# Ionisation energy, electron affinity and minimum direct gap: values for films that contain titanium

Calculations with PBE in CP2K 2026.2 supplied the ionisation energy, electron affinity and minimum direct gap shown below for 8 films that contain titanium. Before these calculations, the structures were relaxed with PBEsol.

\begin{tabular}{lrrrrr}
\hline
crystal & crystal structure & film & ionisation energy (eV) & electron affinity (eV) & minimum direct gap (eV) \\
\hline
La2MgTiO6(11-20) & R-3 & 5.6 Å & 5.76 & 2.3 & 3.56 \\
TiO2(010) & Pbca & 4.6 Å & 8.20 & 4.8 & 3.45 \\
ZrTiO4(100) & C2/m & 12.2 Å & 7.19 & 3.8 & 3.43 \\
Ti2GeO6(001) & C2 & 17.8 Å & 7.00 & 3.6 & 3.37 \\
HfTiO4(001) & P-42\_1m & 6.2 Å & 7.25 & 3.9 & 3.32 \\
SrTiO3(100) & I4/mcm & 8.2 Å & 6.13 & 3.6 & 2.49 \\
TiSnO4(100) & I-4m2 & 5.8 Å & 6.34 & 4.3 & 2.23 \\
TiSiO4(100) & Cmmm & 9.4 Å & 7.45 & 6.7 & 0.75 \\
\hline
\end{tabular}

The ionisation energy ranges from 5.76 eV for La2MgTiO6(11-20) to 8.20 eV for TiO2(010). As a rule, though not without exceptions, the crystals whose ionisation energy is higher also have the larger electron affinity. The tendency does not hold for ZrTiO4(100) and TiSnO4(100). With an ionisation energy of 7.19 eV, ZrTiO4(100) exceeds TiSnO4(100) (6.34 eV), while its electron affinity of 3.8 eV is smaller than the 4.3 eV of TiSnO4(100).